Band gaps of crystals of four elements

For 8 crystals of four elements, band gaps were calculated with PBE+U, using Quantum ESPRESSO. The results are collected below. The calculations start from structures that had already been relaxed with PBEsol. The mean atomic masses were not computed but derived from the formulas.

```
crystal	mean atomic mass (u)	band gap (eV)
MgZnAl4O8 (F-43m)	23.3	4.697
Si2SnCO8 (Immm)	26.2	2.719
TiSi2SnO8 (Pmmm)	29.2	1.867
TiSi2SnO8 (Immm)	29.2	2.458
Si2GeSnO8 (Immm)	31.3	2.539
BaSc2TiO6 (Imm2)	37.1	3.012
ScInCu2O4 (C2/m)	43.9	1.532
Al2CuAgSe4 (I-4)	67.7	1.334
```

MgZnAl4O8 has the largest band gap in the table (4.697 eV), and Al2CuAgSe4 has the smallest band gap (1.334 eV). Most crystals with a higher mean atomic mass have a smaller band gap, with some exceptions. Compare BaSc2TiO6 and TiSi2SnO8 (Pmmm). With 37.1 u, the mean atomic mass of BaSc2TiO6 is higher than the 29.2 u of TiSi2SnO8 (Pmmm), yet its band gap, 3.012 eV, is larger than 1.867 eV.